Calculated density and mean nearest-neighbour distance for crystals of space group I-4m2 that contain sulfur

For 6 crystals of space group I-4m2 that contain sulfur we computed the density and mean nearest-neighbour distance with PBEsol in VASP 6.6.1, and the results are collected in the table. Calculations of this kind do not tell us whether all of these crystals can actually be made. Some of them exist only on paper.

```
crystal,density (g/cm³),mean nearest-neighbour distance (Å)
Be8Se5S3,3.685,2.145
In2CuPS2,4.819,2.408
In2CuAsS2,5.169,2.430
In2CuSbS2,5.316,2.477
Hg7Se2S5,7.712,2.569
Sc2GeTe2S2,4.832,2.676
```

There is a tendency in the table: a higher density mostly comes with a larger mean nearest-neighbour distance. The tendency does not hold for In2CuSbS2 and Sc2GeTe2S2. The density of In2CuSbS2 is higher, 5.316 g/cm³ compared with 4.832 g/cm³, but its mean nearest-neighbour distance, 2.477 Å, is smaller than that of Sc2GeTe2S2, 2.676 Å.